Calculated values of shear modulus, longitudinal speed of sound and volume per atom are tabulated for 11 crystals that contain magnesium. The method is SevenNet-l3i5 and the program SevenNet.

```
crystal       structure  shear modulus (GPa)  longitudinal speed of sound (km/s)  volume per atom (Å³)
Mg3Cd2Te3Se2         Cm                 13.1                               3.496                 32.31
K2Mg2SbAs          Imma                 12.0                               3.643                 30.46
Na4Mg2SeS3           P1                 11.8                               4.400                 26.08
MgZnSe2          P6_3mc                 17.0                               4.183                 25.38
MgZn3Se4           P3m1                 18.2                               4.098                 24.52
MgMnCo2Ag2       P2_1/m                 35.4                               4.390                 14.59
MgZnCd2O4          Amm2                 28.6                               5.184                 14.55
CaMg4PbS6O24        P-3                 31.7                               5.176                 13.33
MgZnO2           Pmc2_1                 41.7                               6.554                 12.34
MgRuO3              R-3                 45.8                               6.351                 10.82
MgGeN2             R-3m                 87.5                               7.462                  9.79
```

At 32.31 Å³, the volume per atom of Mg3Cd2Te3Se2 is the largest in the table. That of MgGeN2, 9.79 Å³, is the smallest. Where the volume per atom is larger, the shear modulus is mostly lower. The tendency does not hold for Mg3Cd2Te3Se2 and Na4Mg2SeS3. Although Mg3Cd2Te3Se2 has the larger volume per atom of the two (32.31 Å³, 26.08 Å³), its shear modulus of 13.1 GPa is higher than the 11.8 GPa of Na4Mg2SeS3. For the 4 crystals that contain selenium, the mean volume per atom is 27.07 Å³. The remaining crystals give 15.13 Å³.

Not every crystal here need be one that can be made, since some exist only on paper, and the calculations do not settle this.